# Longitudinal speed of sound and elastic constant C13, crystals of three elements

Longitudinal speed of sound and elastic constant C13 were calculated for 10 crystals of three elements with MACE-MPA-0 in MACE 0.3.16 and are collected below.

<table>
<tr><th>crystal</th><th>structure</th><th>longitudinal speed of sound (km/s)</th><th>C13 (GPa)</th></tr>
<tr><td>TaBO4</td><td>I4_1/amd</td><td>7.73</td><td>186.9</td></tr>
<tr><td>Co2NiRu</td><td>R3m</td><td>6.29</td><td>114.5</td></tr>
<tr><td>MgZn5O6</td><td>P3m1</td><td>6.07</td><td>92.4</td></tr>
<tr><td>Si2PbN4</td><td>I-42d</td><td>5.88</td><td>122.6</td></tr>
<tr><td>Ba3Ga2O6</td><td>I4/mmm</td><td>5.01</td><td>54.5</td></tr>
<tr><td>Zn3HgO4</td><td>P3m1</td><td>4.42</td><td>80.7</td></tr>
<tr><td>InAlSb2</td><td>P3m1</td><td>3.82</td><td>24.9</td></tr>
<tr><td>NaSrGa6</td><td>P4/mmm</td><td>3.41</td><td>27.9</td></tr>
<tr><td>CuPbTe2</td><td>P4/mmm</td><td>2.93</td><td>24.9</td></tr>
<tr><td>SrCd2Bi2</td><td>P-3m1</td><td>2.34</td><td>20.1</td></tr>
</table>

The highest elastic constant C13 belongs to TaBO4 (186.9 GPa) and the lowest to SrCd2Bi2 (20.1 GPa). Crystals with a higher elastic constant C13 mostly have a higher longitudinal speed of sound as well. Si2PbN4 and Co2NiRu go against the trend. Elastic constant C13: 122.6 GPa and 114.5 GPa. Longitudinal speed of sound: 5.88 km/s and 6.29 km/s, so the longitudinal speed of sound of Si2PbN4 is lower.